**Computed mean nearest-neighbour distance, density and band gap of crystals of space group C2/c that contain nitrogen**

This table covers 8 crystals of space group C2/c that contain nitrogen. Its columns show the mean nearest-neighbour distance, density and band gap. Each value is the result of a calculation with PBEsol, done in Quantum ESPRESSO.

| crystal | mean nearest-neighbour distance (Å) | density (g/cm³) | band gap (eV) |
|---|---|---|---|
| SrC2S2N2 | 1.5196 | 2.6 | 3.7 |
| Ca2VN3 | 1.9860 | 3.5 | 1.7 |
| SrSe2C2N2 | 1.5654 | 3.5 | 3.2 |
| SrTe2C2N2 | 1.6369 | 4.1 | 2.1 |
| Sc2Al2InN5 | 2.0982 | 5.3 | 1.5 |
| Ti3CN2 | 2.1046 | 5.4 | 0.0 |
| Y2InN3 | 2.3817 | 6.7 | 1.4 |
| Hf2N2O | 2.0725 | 10.9 | 2.0 |

SrC2S2N2 has the largest band gap in the table, at 3.7 eV. Ti3CN2 has the smallest, at 0.0 eV. As a rule, the band gap goes down as the mean nearest-neighbour distance goes up. It is a tendency, not a law. Not every crystal fits. Y2InN3 has a larger mean nearest-neighbour distance than Ti3CN2, 2.3817 Å against 2.1046 Å. Yet its band gap is larger, 1.4 eV against 0.0 eV. Group the crystals by whether they contain strontium. The 3 that do have a mean band gap of 3.0 eV. The others have 1.3 eV. Sc2Al2InN5 and Ti3CN2 have nearly the same mean nearest-neighbour distance, 2.0982 Å and 2.1046 Å. Their band gap differs clearly, though: 1.5 eV against 0.0 eV.

Whether all of these crystals can be made is a separate question. These calculations do not answer it. Some of the crystals are known only on paper.